For 7 germanium vacancies, the outward shift of the neighbours, defect formation energy and maximum shift of a host atom were calculated with PBEsol using GPAW, and the results are collected in the following table.

| crystal | crystal structure | defect | mean outward shift of neighbours (Å) | defect formation energy (eV) | max. shift of a host atom (Å) |
|---|---|---|---|---|---|
| Si3Ge3N8 | R-3m | Ge vacancy (4-fold site), cell of 27 atoms | 0.2 | 8.2 | 0.18 |
| Ba3Ge4 | Cmmm | Ge vacancy (site 1 of 4), cell of 27 atoms | -0.2 | 0.2 | 0.19 |
| Ge7Sn | P3m1 | Ge vacancy (site 4 of 7), cell of 31 atoms | -0.3 | 2.2 | 0.40 |
| Si13Ge3 | Cm | Ge vacancy (next to 3 Ge and 1 Si), cell of 31 atoms | -0.2 | 2.5 | 0.43 |
| SiGe11 | P3m1 | Ge vacancy (site 4 of 11), cell of 35 atoms | -0.5 | 2.1 | 0.49 |
| SiGe | Cm | Ge vacancy (site 1 of 6), cell of 35 atoms | -0.6 | 2.9 | 2.11 |
| Si4Ge5Sn | R3m | Ge vacancy (site 3 of 5), cell of 29 atoms | -0.5 | 1.3 | 2.14 |

Sorting the crystals by maximum shift of a host atom reveals a general tendency for the outward shift of the neighbours to be smaller where the maximum shift of a host atom is larger. Comparing the Ge vacancy in Si13Ge3 with the Ge vacancy in Ge7Sn shows a departure from the tendency: the Ge vacancy in Si13Ge3 has the larger maximum shift of a host atom (0.43 Å versus 0.40 Å) but the larger outward shift of the neighbours (-0.2 Å versus -0.3 Å). At 0.2 Å, the outward shift of the neighbours of the Ge vacancy in Si3Ge3N8 is largest among these crystals, and at -0.6 Å, that of the Ge vacancy in SiGe is smallest.

The defects are neutral, and their energies refer to atoms exchanged with the pure elements.